### Single layers and their mean nearest-neighbour distance and band gap

Here we have 8 single layers, and for each one the table lists the mean nearest-neighbour distance and band gap, which we calculated with PBE in Quantum ESPRESSO.

| crystal | mean nearest-neighbour distance (Å) | band gap (eV) |
|---|---|---|
| TiSnF8 | 1.89 | 4.013 |
| ReWMo2S8 | 2.40 | 0.000 |
| ZrW2MoSe4S4 | 2.48 | 0.000 |
| HfSnS4 | 2.56 | 0.359 |
| GaTe | 2.59 | 1.409 |
| Tl2Pt4Bi3Br3 | 2.73 | 1.269 |
| In2TeSeS | 2.74 | 0.000 |
| BiSbI6 | 3.07 | 2.314 |

Knowing the band gap of a crystal in this table doesn't really tell you much about its mean nearest-neighbour distance. The mean nearest-neighbour distance spans from 1.89 Å for TiSnF8 up to 3.07 Å for BiSbI6.